For 9 crystals that contain gallium, the bulk modulus and maximum zone-centre phonon frequency without LO shift are given in the following table. The values were obtained from calculations with MACE-MPA-0+D3(BJ) in MACE 0.3.16.

<table>
<tr><th>crystal</th><th>structure</th><th>bulk modulus (GPa)</th><th>max. phonon at Γ, no LO shift (cm⁻¹)</th></tr>
<tr><td>Mg2Al3GaO8</td><td>Cm</td><td>177.0</td><td>807.42</td></tr>
<tr><td>Ga5SbAs2P2</td><td>R3m</td><td>72.3</td><td>367.65</td></tr>
<tr><td>Ga4InAs2P3</td><td>R3m</td><td>76.0</td><td>364.90</td></tr>
<tr><td>Al5Ga2As7</td><td>C2</td><td>85.2</td><td>346.39</td></tr>
<tr><td>AlGa5As6</td><td>Cm</td><td>76.6</td><td>342.75</td></tr>
<tr><td>Al2GaSbAs2</td><td>Imm2</td><td>72.6</td><td>339.79</td></tr>
<tr><td>AlGaSe3</td><td>C2/m</td><td>61.8</td><td>296.53</td></tr>
<tr><td>Ga2TeSe</td><td>P-3m1</td><td>31.9</td><td>271.95</td></tr>
<tr><td>Ga2TeSe</td><td>Cm</td><td>28.6</td><td>268.03</td></tr>
</table>

Of all crystals in the table, Mg2Al3GaO8 has the highest bulk modulus, 177.0 GPa, while Ga2TeSe (Cm) has the lowest bulk modulus, 28.6 GPa. It can be seen that maximum zone-centre phonon frequency without LO shift and bulk modulus mostly rise together: the crystals with a higher maximum zone-centre phonon frequency without LO shift usually have a higher bulk modulus. The trend does not hold everywhere. Compared with AlGa5As6, Ga5SbAs2P2 has a higher maximum zone-centre phonon frequency without LO shift (367.65 cm⁻¹ against 342.75 cm⁻¹), but its bulk modulus is lower (72.3 GPa against 76.6 GPa). The table can be split into the 3 crystals that contain selenium and the rest. The mean bulk modulus is 40.8 GPa for the first group and 93.3 GPa for the second. These results do not indicate whether each crystal can be made. Some of the crystals have so far been described only on paper.